# Summary of mean nearest-neighbour distance and density for crystals of space group Pa-3

For 16 crystals of space group Pa-3, the mean nearest-neighbour distance and density were calculated in CP2K with LDA, and the table collects the results. Unlike the other columns, the mean atomic mass was fixed by the formula alone. Densities from LDA are usually slightly too high, since its volumes are slightly smaller than measured.

```
crystal	mean nearest-neighbour distance (Å)	density (g/cm³)	mean atomic mass (u)
HgO2	1.7549	9.657	77.53
HgSe2	2.5153	8.120	119.51
CuSe2	2.4155	6.736	73.83
InAs	2.6060	6.285	94.87
ZrSe2	2.6740	5.967	83.06
GaAs	2.4104	5.888	72.32
SnSe2	2.5836	5.539	92.22
SiSe2	2.4994	5.444	62.01
MgTe2	2.8271	5.399	93.17
NiS2	2.1578	4.992	40.94
SnS2	2.5602	4.972	60.94
AlSb	2.6157	4.774	74.37
SiO2	1.8065	4.621	20.03
MgSe2	2.4881	4.606	60.75
AlAs	2.4022	4.137	50.95
SiS2	2.3147	3.384	30.74
```

Where the mean atomic mass was higher, the density was usually higher too. This did not hold for MgTe2 and CuSe2. MgTe2 had a higher mean atomic mass (93.17 u, against 73.83 u for CuSe2), and yet its density was lower: 5.399 g/cm³ against 6.736 g/cm³. MgTe2 was less dense than CuSe2 although its atoms were heavier, because they took up more room (28.66 Å³ per atom against 18.20 Å³). Of all entries, the density was highest for HgO2 (9.657 g/cm³) and lowest for SiS2 (3.384 g/cm³). For the crystals that contain sulfur, 3 in all, the mean density came to 4.449 g/cm³. The others averaged 5.936 g/cm³.